### Crystals of three elements: formation energy, transverse speed of sound and elastic constant C11

This table lists the formation energy, transverse speed of sound and elastic constant C11 of 16 crystals of three elements. The values were calculated with PET-OMat-S in UPET 0.3.1.

| crystal | formation energy (eV/atom) | transverse speed of sound (km/s) | C11 (GPa) |
|---|---|---|---|
| MoSn3S8 (R-3m) | -0.3845 | 2.33 | 58 |
| KLi2Sb (Heusler) | -0.4940 | 2.00 | 54 |
| AlCoNi (P3m1) | -0.1499 | 3.24 | 255 |
| Co4RuSi10 (R-3m) | -0.4076 | 3.53 | 242 |
| CoNiRu (I4mm) | 0.1439 | 3.29 | 356 |
| Mg2TeSe (P-6m2) | -0.9898 | 2.29 | 88 |
| ZnSiSb2 (R3m) | 0.1005 | 1.89 | 72 |
| GePb4Te5 (R-3m) | -0.3343 | 1.62 | 63 |
| TaNb4P5 (P-6m2) | -0.9763 | 4.05 | 270 |
| Al2TlP3 (I-4m2) | -0.3275 | 2.97 | 126 |
| InTlTe2 (I4/mcm) | -0.3860 | 1.06 | 25 |
| TaVGe2 (R-3m) | 0.0882 | 2.13 | 196 |
| RbGa6Au4 (P-6m2) | -0.2625 | 1.53 | 92 |
| CrMo3N4 (P-3m1) | -0.4997 | 4.76 | 527 |
| TaSi7C8 (P3m1) | -0.1612 | 5.09 | 430 |
| TlBiTe2 (R-3m) | -0.3076 | 1.35 | 49 |

The highest elastic constant C11 in the table belongs to CrMo3N4 (527 GPa). The lowest elastic constant C11 belongs to InTlTe2 (25 GPa). The columns for transverse speed of sound and elastic constant C11 show a trend. The elastic constant C11 mostly increases as the transverse speed of sound increases.

One exception can be seen when MoSn3S8 is compared with RbGa6Au4. MoSn3S8 has the higher transverse speed of sound, 2.33 km/s against 1.53 km/s. But its elastic constant C11 is lower, 58 GPa against 92 GPa. A mean elastic constant C11 of 56 GPa is found for the 4 crystals that contain tellurium. The remaining crystals give a mean of 223 GPa.